**Calculated formation energy, density, volume per atom and density of states near the Fermi level for crystals of three elements**

The table below lists the formation energy, density, volume per atom and density of states near the Fermi level of 10 crystals of three elements, calculated with PBE in VASP 6.6.1.

```
crystal                    formation energy (eV/atom)  density (g/cm³)  volume per atom (Å³)  DOS within 0.2 eV of the Fermi level (states/eV per atom)
Li6TeC (P-6m2)                                 −0.131              2.4                 15.45                                                        0.1
Pt5SnPb (P4/mmm)                               −0.191             16.6                 18.62                                                        0.3
ZrCu6W (Pmm2)                                   0.115              9.9                 13.75                                                        0.4
LaFeO3 (cubic perovskite)                      −2.376              7.0                 11.57                                                        0.5
ZnCuH4 (Cmmm)                                   0.314              4.1                  9.00                                                        0.2
Mg2TiB6 (Cmmm)                                 −0.401              3.2                  9.17                                                        0.2
Al3InCu2 (Fmm2)                                −0.063              5.5                 16.30                                                        0.4
InNi2Sb (P-6m2)                                −0.199              8.3                 17.63                                                        0.6
Nb3Zn4W3 (Amm2)                                 0.176             11.5                 15.76                                                        0.4
Nb2CO (R-3m)                                   −1.211              7.7                 11.57                                                        0.3
```

Comparing the density of states near the Fermi level with the formation energy, we find no clear pattern connecting the two for these crystals. The formation energy ranges from −2.376 eV/atom for LaFeO3 up to 0.314 eV/atom for ZnCuH4.